Below are 8 crystals that contain sodium with their band gap, volume per atom, effective electron mass and effective hole mass, all computed with LDA using CP2K.

```
crystal   structure  band gap (eV)  volume per atom (Å³)  electron mass (mₑ)  hole mass (mₑ)
NaCoO2         R-3m          0.828                   8.9               1.041             4.8
Na2GeO3      Cmc2_1          3.184                  13.1               0.410             2.9
NaCl      rock salt          4.989                  20.7               0.373             1.2
NaBr      rock salt          4.064                  24.6               0.290             0.9
Na8Se3O       Pm-3m          1.556                  21.5               0.231             1.2
NaTlO2         R-3m          0.654                  13.0               0.226             1.1
Na2CdSe2       Ibam          1.201                  24.3               0.155             0.4
KNa5Sb2        P3m1          0.431                  29.6               0.075             0.6
```

In this table, a larger effective hole mass usually comes with a smaller volume per atom. Not every pair fits. Although the effective hole mass of NaCl is larger than that of NaTlO2 (1.2 mₑ, 1.1 mₑ), its volume per atom, 20.7 Å³, is larger than the 13.0 Å³ of NaTlO2. Averaged over the 4 crystals that contain oxygen, the volume per atom is 14.1 Å³, against 24.8 Å³ for the rest.